The table below lists the density of states near the Fermi level and work function of 10 films that contain tungsten, all calculated with r2SCAN in VASP. Structural relaxation was done beforehand, with PBE.

```
crystal,crystal structure,film,DOS within 0.2 eV of the Fermi level (states/eV per atom),work function (eV)
WSi2(001),I4/mmm,15.7 Å,0.3,4.655
TaW2Si2Ge(010),–,"8 Å, Ta at the surface",0.4,3.497
TiWC2(10-10),R-3m,5.3 Å,0.4,4.453
HfWO4(010),Cmmm,3.5 Å,0.5,4.782
WMoN2(100),Imm2,7.2 Å,0.6,4.488
W3Si4Ge2(100),Fmm2,4.6 Å,0.6,4.773
TaW2(10-10),CdI2 type,11.8 Å,0.6,4.187
IrW(001),Pmma,4.9 Å,0.9,5.166
NbW2(100),Fmmm,6.4 Å,1.1,4.105
TaW(100),Cmmm,4.9 Å,1.2,3.679
```

No clear pattern links density of states near the Fermi level and work function among these crystals.